# Point defects in crystals that contain vanadium: density of states near the Fermi level and maximum atomic spin moment

For 9 point defects in crystals that contain vanadium, the table gives the density of states near the Fermi level and maximum atomic spin moment that r2SCAN calculations in the unnamed plane-wave code yield. A relaxation with PBEsol precedes these calculations and supplies the structures.

| crystal | crystal structure | defect | DOS within 0.4 eV of the Fermi level (states/eV per atom) | max. spin moment of an atom (μB) |
|---|---|---|---|---|
| V2O3 | R-3c | O vacancy, cell of 39 atoms | 0.5 | 1.49 |
| NbVC2 | P-6m2 | N-doped, cell of 36 atoms | 0.5 | 0.68 |
| V3As2Se3 | P-62m | Te-doped, cell of 24 atoms | 0.5 | 1.46 |
| VClO | – | O vacancy, sheet, cell of 23 atoms | 0.5 | 1.58 |
| V2CoO4 | spinel | O vacancy, cell of 27 atoms | 0.4 | 2.42 |
| VO2 | P4_2/mnm | Bi-doped, cell of 24 atoms | 0.4 | 0.89 |
| VCrO3 | R3c | V vacancy, cell of 39 atoms | 0.3 | 2.29 |
| VPbO3 | P4mm | O vacancy (2-fold site), cell of 29 atoms | 0.2 | 0.85 |
| NbVO4 | I4_1md | Nb vacancy, cell of 35 atoms | 0.2 | 1.31 |

The data give no clear link between the density of states near the Fermi level and the maximum atomic spin moment. The maximum atomic spin moment ranges from 0.68 μB for N-doped NbVC2 to 2.42 μB for the O vacancy in V2CoO4.